Values of maximum gap near the Fermi level and outward shift of the neighbours were computed with PBEsol in VASP for 11 point defects in crystals that contain oxygen. They are listed below.

```
crystal,crystal structure,defect,max. gap near the Fermi level (eV),mean outward shift of neighbours (Å)
SrTiO3,R3m,"O vacancy, cell of 34 atoms",2.15,0.15
ZrHfSi2O8,I-4m2,"Hf-on-Si antisite (site 1 of 2), cell of 36 atoms",4.74,0.23
AlBiO3,R3c,"Al vacancy, cell of 39 atoms",2.57,0.18
LuScTa2O8,P2,"Lu-on-Ta antisite (site 1 of 2), cell of 24 atoms",4.13,0.15
Cr2O3,R-3c,"Cr vacancy, cell of 39 atoms",0.75,0.10
CoSnBi2O6,R3,"O vacancy (site 2 of 2), cell of 29 atoms",0.26,-0.03
MgZn3O4,Pm-3m,"O vacancy (next to 6 Zn), cell of 31 atoms",1.57,-0.08
V2ZnO6,C2,"V-on-Zn antisite, cell of 36 atoms",1.80,-0.16
CaCdO2,P4/mmm,"O vacancy (next to 4 Ca and 2 Cd), cell of 31 atoms",0.58,0.03
Li3ClO,Pm-3m,"Cl vacancy, cell of 39 atoms",2.35,-0.01
LuTaO4,P2/c,"Lu vacancy, cell of 23 atoms",3.30,0.26
```

The Hf-on-Si antisite in ZrHfSi2O8 has the largest maximum gap near the Fermi level (4.74 eV) and the O vacancy in CoSnBi2O6 the smallest (0.26 eV). Crystals with a larger maximum gap near the Fermi level mostly also have a larger outward shift of the neighbours. This does not hold for the V-on-Zn antisite in V2ZnO6 and the O vacancy in CaCdO2: the V-on-Zn antisite in V2ZnO6 has the larger maximum gap near the Fermi level of the two, 1.80 eV compared with 0.58 eV, while its outward shift of the neighbours of -0.16 Å is smaller than the 0.03 Å of the O vacancy in CaCdO2.